The table below lists the maximum gap near the Fermi level and distance to the site's neighbours of 11 point defects in crystals that contain scandium, calculated with PBEsol in VASP.

| crystal | crystal structure | defect | max. gap near the Fermi level (eV) | mean distance to neighbours (Å) |
|---|---|---|---|---|
| YScAlN3 | P3m1 | Ge-doped, cell of 24 atoms | 0.20 | 2.1309 |
| YScIn2N4 | Pmmm | Mg-doped, cell of 32 atoms | 0.22 | 2.3320 |
| Sc2AlN3 | Immm | Pb-doped, cell of 30 atoms | 0.83 | 2.2698 |
| Sc2AlIn2N5 | R3m | 16.7% Sn | 0.92 | 2.2196 |
| Sc2BiClO4 | P4/mmm | 25% P | 1.17 | 2.7126 |
| ScAlGa2N4 | P-42m | 6.25% C | 1.40 | 2.0304 |
| LaSc2BiO6 | R3 | 12.5% Zr | 1.91 | 2.0929 |
| ScTaO4 | Pc | Nb-doped, cell of 24 atoms | 2.80 | 2.0601 |
| NaScO2 | I4_1/amd | Zr-doped, cell of 32 atoms | 3.44 | 2.1537 |
| ScGaO3 | R3c | Zn-doped, cell of 40 atoms | 3.49 | 2.0969 |
| YScO3 | R3c | 16.7% Cl | 3.94 | 2.6720 |

Plotting the distance to the site's neighbours against the maximum gap near the Fermi level for these entries gives no recognizable trend. The mean maximum gap near the Fermi level is 2.79 eV over the 6 crystals that contain oxygen and 0.71 eV over the rest. Of all entries, YScO3 with 16.7% Cl has the largest maximum gap near the Fermi level (3.94 eV) and Ge-doped YScAlN3 the smallest (0.20 eV).